The table lists the longitudinal speed of sound and elastic constant C11 of 12 crystals of three elements, calculated with SevenNet-l3i5 in SevenNet. Mean atomic mass is derived from the formula, not from the calculations.

| crystal | longitudinal speed of sound (km/s) | mean atomic mass (u) | C11 (GPa) |
|---|---|---|---|
| Al2Co3Cu3 (R-3m) | 5.6 | 52.68 | 299.71 |
| NbGeC2 (P3m1) | 6.7 | 47.39 | 282.82 |
| MgGa2O4 (spinel) | 7.1 | 32.54 | 216.16 |
| Ti2S2O (P-6m2) | 6.6 | 35.17 | 176.49 |
| Fe2BiP (P-6m2) | 3.9 | 87.91 | 141.92 |
| Ti2PBr (P-6m2) | 5.9 | 51.65 | 140.38 |
| CoAgAs2 (P-3m1) | 4.0 | 79.16 | 140.00 |
| TiNiSi4 (R-3m) | 6.3 | 36.48 | 134.39 |
| SiGe2Sn (P-4m2) | 4.5 | 73.01 | 105.49 |
| In2SbAs (P3m1) | 3.4 | 106.58 | 64.38 |
| Mg3Al2S6 (R3) | 5.5 | 29.02 | 62.82 |
| GaSbO4 (P3_121) | 3.0 | 42.58 | 31.38 |

As a rule, the elastic constant C11 is higher for the crystals whose longitudinal speed of sound is higher. The tendency does not hold for Ti2S2O and Al2Co3Cu3. Although Ti2S2O has the higher longitudinal speed of sound, 6.6 km/s against 5.6 km/s, its elastic constant C11 of 176.49 GPa is lower than the 299.71 GPa of Al2Co3Cu3. TiNiSi4 also runs against the tendency. Its longitudinal speed of sound is higher than that of Fe2BiP (6.3 km/s against 3.9 km/s), yet its elastic constant C11 is lower than that of Fe2BiP (134.39 GPa against 141.92 GPa). Al2Co3Cu3 and Mg3Al2S6 have nearly the same longitudinal speed of sound (5.6 km/s and 5.5 km/s) but clearly different elastic constants C11 (299.71 GPa and 62.82 GPa).